Here we compare volume per atom, density and formation energy for 9 crystals that contain iodine. The values come from calculations with PET-OMat-S+D3(BJ), run in UPET. The formula fixes the mean atomic mass. It is not an output of the calculations.

```
crystal,volume per atom (Å³),density (g/cm³),mean atomic mass (u),formation energy (eV/atom)
CsSrI2Cl (Pm),45.975,3.68,101.96,-2.14
Ca2AsI (P3m1),33.257,3.52,70.49,-1.48
ZrZnI6 (R3),36.439,5.23,114.75,-1.07
VI2Cl2 (Cmmm),27.871,4.48,75.13,-1.04
In2IBr (C2/m),33.695,5.38,109.11,-0.78
Mg2PI (R3m),28.936,2.96,51.62,-0.68
Ag2HgI4 (P-42m),36.419,6.02,131.99,-0.47
SbAsS2I2 (P2_1/m),27.906,5.10,85.77,-0.45
PI3 (R-3),36.906,4.63,102.92,-0.39
```

- In most cases, the density is higher when the mean atomic mass is higher. This is a tendency, not a law.
- Take CsSrI2Cl and VI2Cl2. CsSrI2Cl has the higher mean atomic mass, 101.96 u against 75.13 u. But its density is lower, 3.68 g/cm³ against 4.48 g/cm³.
- Although its atoms are heavier, CsSrI2Cl is less dense than VI2Cl2. The reason lies in the volumes. Each atom in CsSrI2Cl takes up 45.975 Å³, each in VI2Cl2 only 27.871 Å³. Dividing mean atomic mass by volume per atom gives the density.
- Of all the crystals here, Ag2HgI4 has the highest density. Its value is 6.02 g/cm³. The lowest density is that of Mg2PI, 2.96 g/cm³.